For 9 crystals of space group I-42m, I calculated the maximum zone-centre phonon frequency without LO shift, density, minimum optical phonon frequency and volume per atom with SevenNet-0, using SevenNet. The values are collected below.

| crystal | max. phonon at Γ, no LO shift (cm⁻¹) | density (g/cm³) | min. optical phonon at Γ (cm⁻¹) | volume per atom (Å³) |
|---|---|---|---|---|
| Si3Ge4Sn | 335 | 4.379 | 85.45 | 23.392 |
| BaHf2PbO6 | 776 | 9.127 | -61.75 | 14.509 |
| SrHf2PbO6 | 788 | 8.847 | -81.97 | 14.036 |
| SrZr2PbO6 | 766 | 6.562 | -97.88 | 14.506 |
| LaYAl2O6 | 736 | 5.835 | -116.97 | 10.751 |
| LaAl2BiO6 | 721 | 7.483 | -138.09 | 11.048 |
| SrTi2PbO6 | 774 | 6.525 | -153.85 | 12.381 |
| BaAl2SnO6 | 662 | 5.907 | -188.51 | 11.414 |
| SrZrAl2O6 | 740 | 5.241 | -210.14 | 10.418 |

Crystals with a higher density tend to have a higher maximum zone-centre phonon frequency without LO shift as well, although the trend is not strict. One departure from the trend: LaAl2BiO6 has a higher density than SrTi2PbO6 (7.483 g/cm³ versus 6.525 g/cm³), while its maximum zone-centre phonon frequency without LO shift is lower (721 cm⁻¹ versus 774 cm⁻¹). Any negative entry among the phonon frequencies represents an imaginary mode. Its presence means that this form of the structure is not stable.